Calculated isotopically pure lattice thermal conductivity at 300 K, elastic constant C44, lattice parameter c and elastic constant C13 of crystals of space group I-42m

The table below lists the isotopically pure lattice thermal conductivity at 300 K, elastic constant C44, lattice parameter c and elastic constant C13 of 9 crystals of space group I-42m. All values were calculated with PBEsol in the unnamed code.

```
crystal	lattice thermal conductivity at 300 K, single isotopes (W/(m K))	C44 (GPa)	c (Å)	C13 (GPa)
Zn2AlCuS4	16	49.1	10.59	70.49
Mg2AlAgSe4	2	22.1	11.37	46.69
ZnCu2GeTe4	11	33.0	11.86	46.15
Cu3SbTe4	5	25.0	11.96	48.72
In4SbAsP2	14	34.9	12.19	44.53
CdAg2SiTe4	1	20.8	12.46	42.31
CdAg2GeTe4	1	20.1	12.52	41.24
CdAg2SnTe4	2	19.2	12.79	39.30
InAgHg2Te4	2	20.5	12.89	37.79
```

There is a general tendency for a higher elastic constant C44 to go with a higher isotopically pure lattice thermal conductivity at 300 K. Do not expect it to hold for every pair. Compare CdAg2SiTe4 with CdAg2SnTe4. The elastic constant C44 is 20.8 GPa for CdAg2SiTe4 and 19.2 GPa for CdAg2SnTe4, so CdAg2SiTe4 has the higher elastic constant C44. Even so, its isotopically pure lattice thermal conductivity at 300 K is lower: 1 W/(m K) against 2 W/(m K). Among these crystals, 5 contain silver. Their mean isotopically pure lattice thermal conductivity at 300 K is 2 W/(m K), while the rest have a mean isotopically pure lattice thermal conductivity at 300 K of 12 W/(m K).

These results do not show that every listed crystal can be made. Several may exist only on paper.